Molybdenum vacancies: outward shift of the neighbours, defect formation energy and density of states near the Fermi level

We look at the outward shift of the neighbours, defect formation energy and density of states near the Fermi level of 16 molybdenum vacancies. The numbers are calculated, not measured. The method is r2SCAN, and the program is VASP.

```
crystal	crystal structure	defect	mean outward shift of neighbours (Å)	defect formation energy (eV)	DOS within 0.4 eV of the Fermi level (states/eV per atom)
WMo3N4	P-6m2	Mo vacancy (site 2 of 2), cell of 31 atoms	0.00	-0.252	0.37
TaWMo2N4	P2/m	Mo vacancy (site 1 of 2), cell of 31 atoms	0.00	0.222	0.37
RuMoN2	P6_3/mmc	Mo vacancy, cell of 31 atoms	0.07	0.667	0.67
BaMoO3	cubic perovskite	Mo vacancy, cell of 34 atoms	0.21	1.041	0.35
Ag3Ir3W4Mo2	Pm	Mo vacancy (next to 4 Ag, 4 Ir, 1 Mo and 3 W), cell of 23 atoms	-0.02	1.718	0.64
Mo5As4	I4/m	Mo vacancy (12-fold site), cell of 26 atoms	-0.02	2.247	0.54
V2RuMo	Heusler	Mo vacancy, cell of 31 atoms	-0.05	2.367	0.57
TiMoN2	P6_3/mmc	Mo vacancy, cell of 31 atoms	0.10	2.386	0.49
Al5CuWMo	P4/mmm	Mo vacancy, cell of 31 atoms	-0.02	2.421	0.21
ReMoTe2S2	Imm2	Mo vacancy, cell of 23 atoms	-0.08	2.858	0.40
Nb2MoSi6	C222	Mo vacancy, cell of 35 atoms	-0.07	3.709	0.31
TaNbMo2C2	P3m1	Mo vacancy (site 2 of 2), cell of 23 atoms	0.02	4.007	0.41
TiMoC2	R-3m	Mo vacancy, cell of 27 atoms	0.02	4.026	0.32
TaMo	R-3m	Mo vacancy (next to 6 Mo and 2 Ta), cell of 31 atoms	-0.04	4.111	0.82
NbMoC2	Pmm2	Mo vacancy, cell of 31 atoms	0.18	4.790	0.47
Hf2Mo2C3	R3m	Mo vacancy (6-fold site), cell of 27 atoms	0.06	4.850	0.45
```

There is no clear tendency linking the defect formation energy to the outward shift of the neighbours here. The defect energies use the pure elements as the source and sink of atoms. The defects themselves are neutral.